**Results for crystals that contain phosphorus: band gaps**

We calculated the band gaps of 12 crystals that contain phosphorus with PBE. The runs were done in ABINIT. The table below collects the results. The crystal structures were relaxed beforehand with PBEsol. Unlike the other columns, the mean atomic mass comes from the formula.

```
crystal	mean atomic mass (u)	band gap (eV)
Al6PN5 (Cm)	22	0.698
Al2AsP (P3m1)	40	1.703
Al3As2P (I-4m2)	44	1.455
Al3SbAsP (Cm)	51	0.877
KAg2PS4 (I-42m)	52	1.272
Nb6P5C (P2/m)	60	0.000
AlIn3P4 (R3m)	62	1.082
CaPd2P2 (I4/mmm)	63	0.000
Ta2Nb5P7 (C2/m)	75	0.000
AlIn3As3P (P3m1)	78	0.303
WP2 (C2/m)	82	0.000
TaNbP2 (Pmm2)	84	0.000
```

For the 3 crystals that contain niobium, the band gap averages 0.000 eV. For the others, it averages 0.821 eV. We observe an inverse trend between the band gap and the mean atomic mass. Exceptions may occur.

KAg2PS4 and Al6PN5 run against this trend. KAg2PS4 has the larger band gap (1.272 eV against 0.698 eV). Yet its mean atomic mass is higher (52 u against 22 u). The comparison of AlIn3As3P with Nb6P5C gives another counterexample. For AlIn3As3P, the band gap is 0.303 eV, and for Nb6P5C, it is 0.000 eV. Despite the larger band gap, AlIn3As3P has a mean atomic mass of 78 u, which is higher than the 60 u of Nb6P5C. The results say nothing about whether all of these crystals can be made. Several may exist only on paper.